**Crystals that contain copper: computed effective hole mass, effective electron mass and band gap**

The following effective hole mass, effective electron mass and band gap of 11 crystals that contain copper were calculated with GPAW 26.7.0 at the PBEsol level. Before these calculations, all structures had been relaxed with PBE. Values of mean atomic mass come from the chemical formula rather than from the calculations.

```
crystal,structure,mean atomic mass (u),hole mass (mₑ),electron mass (mₑ),band gap (eV)
GaCuS2,I-42d,49.35,0.3,0.102,0.5
Li2Cu2SnS4,I-42m,43.10,0.2,0.106,0.3
Cu2HgSiS4,I-4,60.50,0.3,0.116,0.5
AlInCu2Se4,P-3m1,73.10,0.6,0.126,0.4
NaCu2AuHg2I8,F222,125.96,0.5,0.169,0.5
InCu7O4,C2/m,51.97,1.4,0.208,0.5
AlInCu2S4,P-3m1,49.64,0.8,0.227,1.3
Li2CuTeS3I,Cm,53.51,0.8,0.366,1.0
NaLi2TiCuSe4,P-42m,51.57,1.1,1.115,1.5
VCu3Se3S,R3m,63.82,0.6,1.511,0.8
VCu3SeS3,R3m,52.09,0.7,1.601,0.9
```

The effective electron mass of VCu3SeS3, 1.601 mₑ, is the largest effective electron mass listed, while that of GaCuS2, 0.102 mₑ, is the smallest effective electron mass. In general, the band gap is larger where the effective electron mass is larger. VCu3Se3S and AlInCu2S4 go against this tendency: VCu3Se3S has the larger effective electron mass (1.511 mₑ against 0.227 mₑ), yet its band gap is smaller (0.8 eV against 1.3 eV). The 4 crystals that contain selenium have a mean effective electron mass of 1.088 mₑ, the others one of 0.185 mₑ. The band gaps here come from PBEsol, which usually gives smaller values than measurement.